### Surface energy and band gap calculated for films that contain oxygen

The surface energy and band gap of 18 films that contain oxygen are listed in the table below. All values were calculated at the PBEsol level with the unnamed plane-wave code.

```
crystal          crystal structure    film  surface energy (J/m²)  band gap (eV)
Pb3O4(100)                    Pbam  17.0 Å                    0.3          1.132
Cd2Ag3BiO6(010)               C2/m  10.1 Å                    0.5          0.000
Bi2SO2(100)                   Pnnm   7.6 Å                    0.6          1.634
VO2(100)                    rutile   9.1 Å                    0.7          0.000
LaBiO4(001)                   C2/c  10.3 Å                    1.0          0.635
Ba2ZrO4(100)                I4/mmm   6.3 Å                    1.0          2.410
NbAlO4(100)                   P2_1   4.9 Å                    1.1          3.047
Sr2NbRuO6(100)                I4/m   5.6 Å                    1.1          0.000
TiZnO3(10-11)                  R-3  12.5 Å                    1.1          2.848
LaTaO4(010)                   C2/c  17.1 Å                    1.2          3.763
ThSeO(100)                  P4/nmm   6.0 Å                    1.2          1.879
Mg2Sc6O(111)                 Fm-3m  20.8 Å                    1.3          0.000
TaBO4(100)                I4_1/amd   9.3 Å                    1.3          2.998
Sc6In2O(111)                 Fm-3m  15.4 Å                    1.4          0.000
Y2CO(10-10)                   R-3m   4.0 Å                    1.8          0.000
Si2N2O(110)                 Cmc2_1   9.4 Å                    1.9          3.643
Sr2HfSiO6(110)               Fm-3m  10.9 Å                    2.4          1.433
TiO(100)                      C2/m  14.1 Å                    2.5          0.000
```

Of all entries, TiO(100) shows the highest surface energy (2.5 J/m²) and Pb3O4(100) the lowest (0.3 J/m²). The band gap does not vary in any systematic way with the surface energy for these crystals.